Effective electron mass and effective hole mass, crystals that contain gallium

Calculated effective electron mass and effective hole mass for 11 crystals that contain gallium. Method PBE, program GPAW. Relaxation was done separately, with LDA. The mean atomic mass needs no calculation and is given from the formula.

```
crystal	mean atomic mass (u)	electron mass (mₑ)	hole mass (mₑ)
YScGaN3 (P3m1)	41	0.349	0.648
AlGaO3 (R3c)	29	0.346	1.500
Ga4AsP3 (Amm2)	56	0.334	0.193
ScAl6Ga3In2P12 (P1)	42	0.322	0.462
AlGa2N3 (P3m1)	35	0.216	0.487
YGaBiN3 (P3m1)	68	0.151	0.270
GaAlSb2 (Cm)	85	0.093	0.140
GaIn5P6 (Pm)	69	0.075	0.161
GaInN2 (P3m1)	53	0.071	0.199
GaAlSb2 (F-43m)	85	0.045	0.097
Ga2In4As3P3 (Cm)	76	0.040	0.090
```

Range of effective hole mass: from 0.090 mₑ for Ga2In4As3P3 to 1.500 mₑ for AlGaO3. In most rows a higher mean atomic mass goes with a smaller effective hole mass. GaAlSb2 (Cm) and Ga2In4As3P3 go against the trend. Mean atomic mass: 85 u and 76 u. Effective hole mass: 0.140 mₑ and 0.090 mₑ, so the effective hole mass of GaAlSb2 (Cm) is larger.